Indium vacancies: calculated outward shift of the neighbours and maximum shift of a host atom

The following table gives the outward shift of the neighbours and maximum shift of a host atom of 9 indium vacancies, as calculated with r2SCAN in the unnamed code.

| crystal | crystal structure | defect | mean outward shift of neighbours (Å) | max. shift of a host atom (Å) |
|---|---|---|---|---|
| InAg3 | Cu3Au type | In vacancy, cell of 31 atoms | −0.1 | 0.056 |
| ScInN2 | R-3m | In vacancy, cell of 27 atoms | 0.1 | 0.129 |
| In4Te3 | R-3m | In vacancy (next to 3 In and 3 Te), cell of 27 atoms | 0.1 | 0.200 |
| In6SbAs5 | Pm | In vacancy (site 5 of 6), cell of 23 atoms | −0.2 | 0.255 |
| GaIn2Sb3 | P3m1 | In vacancy (site 2 of 2), cell of 23 atoms | −0.3 | 0.341 |
| GaInAs2 | P3m1 | In vacancy (site 1 of 3), cell of 47 atoms | −0.3 | 0.352 |
| Ga2In2AsP3 | Cmm2 | In vacancy, cell of 31 atoms | −0.2 | 0.430 |
| In5Sb2AsP2 | R3m | In vacancy (next to 1 As and 3 Sb), cell of 29 atoms | −0.5 | 0.553 |
| Ga4In3Sb6As | Cm | In vacancy (site 2 of 3), cell of 27 atoms | −0.4 | 0.565 |

Among these crystals, the In vacancy in InAg3 had the smallest maximum shift of a host atom (0.056 Å) and the In vacancy in Ga4In3Sb6As the largest (0.565 Å). Crystals with a larger outward shift of the neighbours generally had a smaller maximum shift of a host atom.

This did not hold for the In vacancy in Ga2In2AsP3 and the In vacancy in GaIn2Sb3. The outward shift of the neighbours of the In vacancy in Ga2In2AsP3, −0.2 Å, exceeded that of the In vacancy in GaIn2Sb3, −0.3 Å, but the maximum shift of a host atom of the In vacancy in Ga2In2AsP3 was larger, at 0.430 Å against 0.341 Å. Averaged over the 5 crystals that contain arsenic, the maximum shift of a host atom was 0.431 Å, compared with 0.182 Å for the remaining crystals.